The surface energy, work function and density of states near the Fermi level given here for 8 films with (100) faces that contain boron are calculated values, obtained with PBEsol in GPAW 26.7.0.

| crystal | crystal structure | film | surface energy (J/m²) | work function (eV) | DOS within 0.2 eV of the Fermi level (states/eV per atom) |
|---|---|---|---|---|---|
| Cr2AlB2(100) | Cmmm | 4.4 Å | 3.7 | 4.3 | 0.813 |
| FeCoB2(100) | Pmn2_1 | 6.0 Å | 3.4 | 5.2 | 0.645 |
| AlBP2(100) | C2/m | 11.7 Å | 0.8 | 5.3 | 0.217 |
| V3B2(100) | P4/mbm | 5.7 Å | 4.3 | 4.1 | 0.910 |
| CoNiB2(100) | P2_1/m | 11.1 Å | 2.9 | 5.2 | 0.590 |
| AlFe2B2(100) | Cmmm | 5.8 Å | 3.3 | 4.8 | 0.796 |
| HfVB2(100) | Pmn2_1 | 9.2 Å | 3.4 | 3.9 | 0.568 |
| CoB(100) | Pnma | 5.1 Å | 3.5 | 4.4 | 0.783 |

Values of density of states near the Fermi level extend from 0.217 states/eV per atom, calculated for AlBP2(100), up to 0.910 states/eV per atom, calculated for V3B2(100). As a rule, crystals whose surface energy is higher also have a higher density of states near the Fermi level. One departure is seen for FeCoB2(100), whose surface energy of 3.4 J/m² is higher than the 3.3 J/m² of AlFe2B2(100), while its density of states near the Fermi level of 0.645 states/eV per atom is lower than the 0.796 states/eV per atom of AlFe2B2(100).